Computed outward shift of the neighbours and maximum shift of a host atom for point defects in crystals that contain aluminium

Calculations with Quantum ESPRESSO 7.5 at the PBEsol level yielded the outward shift of the neighbours and maximum shift of a host atom reported below for 13 point defects in crystals that contain aluminium.

| crystal | crystal structure | defect | mean outward shift of neighbours (Å) | max. shift of a host atom (Å) |
|---|---|---|---|---|
| Al2PN | R3m | Al vacancy (4-fold site), −1.5% biaxial strain in the (0001) plane, cell of 27 atoms | 0.18 | 0.739 |
| VAlC2 | P6_3mc | V vacancy, cell of 31 atoms | 0.23 | 0.455 |
| LiAl | R-3m | Li vacancy, +2% biaxial strain in the (111) plane, cell of 31 atoms | −0.13 | 0.231 |
| Sc2Al3GaN6 | Cm | Sc vacancy (site 1 of 2), cell of 35 atoms | 0.04 | 0.208 |
| ScAl2InO6 | R3 | In vacancy, cell of 39 atoms | 0.14 | 0.431 |
| Al3Ru2 | I4/mmm | Al vacancy (next to 9 Al and 5 Ru), cell of 44 atoms | −0.04 | 0.249 |
| Al3Ga2P5 | Imm2 | Ga-on-Al antisite (site 2 of 2), cell of 30 atoms | 0.00 | 0.005 |
| TiNbAlC | P-3m1 | Ti vacancy, cell of 31 atoms | 0.08 | 0.079 |
| AlNiCu | P3m1 | Al-on-Ni antisite, cell of 27 atoms | 0.01 | 0.072 |
| YAl2N3 | Cmc2_1 | N vacancy (5-fold site), cell of 35 atoms | 0.04 | 0.180 |
| InAlSb2 | P3m1 | In-on-Al antisite, cell of 36 atoms | 0.12 | 0.125 |
| AlIr | CsCl type | Ir vacancy, cell of 31 atoms | −0.12 | 0.122 |
| Al3SbAsP | P3m1 | Sb vacancy, cell of 23 atoms | −0.25 | 0.480 |

Comparing the maximum shift of a host atom with the outward shift of the neighbours, we find no clear trend in this table. The largest outward shift of the neighbours in the table is found for the V vacancy in VAlC2, at 0.23 Å, and the smallest for the Sb vacancy in Al3SbAsP, at −0.25 Å.